Crystals of space group Pm, band gap and effective electron mass

I calculated the band gap and effective electron mass of 11 crystals of space group Pm with LDA, using SIESTA 5.4.2, and collected the results in the table below. The geometries were relaxed with PBEsol in a separate step before I ran these calculations. The mean atomic mass follows from the chemical formula alone, so it is not a computed result.

```
crystal        band gap (eV)  electron mass (mₑ)  mean atomic mass (u)
MgHgSe2                 0.48                0.07                  95.7
Ga6In6SbAs2P9           0.31                0.05                  69.1
Ga6SbAsP4               0.40                0.07                  61.6
Al2GaIn2As2P3           0.65                0.11                  59.6
Ba2Sc4ZrHfO12           3.28                1.37                  45.8
Ge5SnN8                 1.56                0.22                  42.4
Na2TaNbO6               1.99                0.43                  41.6
YAlGa2N4                1.34                0.19                  38.9
ZrSi2Ge3N8              2.22                0.40                  34.1
Si2GeSnO8               2.11                0.34                  31.3
GaAl3N4                 3.72                0.29                  25.8
```

In this table GaAl3N4 reaches the largest band gap, 3.72 eV, while Ga6In6SbAs2P9 has the smallest band gap, 0.31 eV. As a rule, the band gap is larger where the effective electron mass is larger, though not in every case. Against this tendency, the band gap of Na2TaNbO6 (1.99 eV) is smaller than that of GaAl3N4 (3.72 eV), although Na2TaNbO6 has a larger effective electron mass (0.43 mₑ against 0.29 mₑ). Averaged over the 3 crystals that contain phosphorus, the band gap is 0.45 eV. For the rest it is 2.09 eV.